## Mean nearest-neighbour distance and formation energy of crystals that contain carbon

We calculated the mean nearest-neighbour distance and formation energy of 14 crystals that contain carbon with AM05. The calculations used SIESTA 5.4.2. The table gives the results.

```
crystal      structure  mean nearest-neighbour distance (Å)  formation energy (eV/atom)
SiCO4            F-43m                                 1.41                       -1.65
HfNbC2        I4_1/amd                                 2.26                       -0.85
Ti3Ta3Si2C4       P3m1                                 2.23                       -0.81
Y3H5C            P-62m                                 2.24                       -0.26
La6ZnInC2       P4/mmm                                 2.79                       -0.15
VSiC2             P3m1                                 1.90                        0.03
Si6Ge3SnC4         R3m                                 2.09                        0.17
Na6SeC            R-3m                                 2.67                        0.19
K6SeC            P-6m2                                 3.15                        0.23
Na6TeC            R-3m                                 2.76                        0.24
SiGe8SnC2           Cm                                 2.22                        0.37
Si5C7               Cm                                 1.73                        0.39
Ag6SeC           P-6m2                                 2.45                        0.68
Si5Ge2C3           R3m                                 2.06                        0.83
```

The formation energy is highest for Si5Ge2C3, at 0.83 eV/atom, and lowest for SiCO4, at -1.65 eV/atom. Here, knowing the mean nearest-neighbour distance says little about the formation energy. For the 3 crystals that contain germanium, the formation energy averages 0.46 eV/atom. The remaining crystals average -0.18 eV/atom.